For 11 point defects in crystals that contain tin, the table gives the distance to the site's neighbours and change in volume per atom as r2SCAN calculations in VASP yield them.

| crystal | crystal structure | defect | mean distance to neighbours (Å) | change in volume (%) |
|---|---|---|---|---|
| Sn2TeS3 | Ima2 | N-doped, cell of 24 atoms | 2.124 | −5.11 |
| Sn2Pb3Se4S | R3m | 25% P | 2.885 | −4.93 |
| Si5Sn3 | Pm | 5% B | 2.242 | −2.77 |
| TiFe2Sn | Heusler | 25% Al | 2.523 | −2.58 |
| Si3Ge2Sn | P3m1 | Mg-doped, cell of 24 atoms | 2.575 | −0.69 |
| NaSnN | P6_3mc | 12.5% Sb | 2.154 | 0.17 |
| SnSe | rock salt | 12.5% Bi | 3.023 | 0.94 |
| YAuSn | P6_3mc | 16.7% Cd | 3.000 | 1.04 |
| Nb3Sn | Pm-3n | 8.33% Zr | 3.125 | 1.57 |
| CdSiSnO5 | C2/c | In-doped, cell of 32 atoms | 2.023 | 3.90 |
| Si3SnO8 | Cmmm | Ag-doped, cell of 24 atoms | 2.032 | 7.63 |

Of all entries, Nb3Sn with 8.33% Zr shows the largest distance to the site's neighbours (3.125 Å), while In-doped CdSiSnO5 shows the smallest (2.023 Å). Knowing the distance to the site's neighbours of a crystal here tells little about its change in volume per atom.